The following table holds calculated values of the longitudinal speed of sound, Debye temperature and volume per atom for 14 crystals that contain hafnium. The calculations were done with SevenNet-l3i5 in SevenNet.

\begin{tabular}{lrrrr}
\hline
crystal & structure & longitudinal speed of sound (km/s) & elastic Debye temperature (K) & volume per atom (Å³) \\
\hline
ZrHfSiGeO8 & I-4m2 & 7.310 & 562.0 & 11.6 \\
BaSrHfTiO6 & F-43m & 6.551 & 518.7 & 13.6 \\
HfTiVN3 & P3m1 & 6.424 & 487.1 & 9.9 \\
ZrHfCrN3 & Imm2 & 6.173 & 486.4 & 11.1 \\
Ba2SrHf3O9 & P4/mmm & 6.055 & 473.9 & 14.6 \\
Zr2HfMoN4 & Pmm2 & 6.478 & 455.2 & 11.7 \\
HfZn2SnO6 & R3 & 5.901 & 450.3 & 11.8 \\
Hf2SiGeO8 & C222 & 6.390 & 445.1 & 12.0 \\
ZrHf3Si8 & Amm2 & 5.598 & 409.1 & 16.5 \\
HfPbO3 & cubic perovskite & 5.236 & 391.0 & 14.4 \\
HfWN2 & P-3m1 & 5.628 & 390.6 & 11.3 \\
Hf6Co3NiSi6 & Cm & 5.175 & 351.1 & 15.2 \\
HfTaSi & Pnma & 4.352 & 282.4 & 17.7 \\
Hf2Ag & Cmmm & 3.256 & 164.9 & 20.5 \\
\hline
\end{tabular}

The volume per atom ranges from 9.9 Å³ for HfTiVN3 to 20.5 Å³ for Hf2Ag. The longitudinal speed of sound and the volume per atom broadly run in opposite directions: the crystals with a higher longitudinal speed of sound mostly have a smaller volume per atom. Against this tendency, BaSrHfTiO6 has a higher longitudinal speed of sound than HfWN2 (6.551 km/s against 5.628 km/s) and still a larger volume per atom (13.6 Å³ against 11.3 Å³). A mean volume per atom of 11.0 Å³ is found for the 4 crystals that contain nitrogen, compared with 14.8 Å³ for the rest. A clear difference in volume per atom (16.5 Å³ against 11.3 Å³) is found between ZrHf3Si8 and HfWN2, even though their longitudinal speeds of sound (5.598 km/s and 5.628 km/s) are close.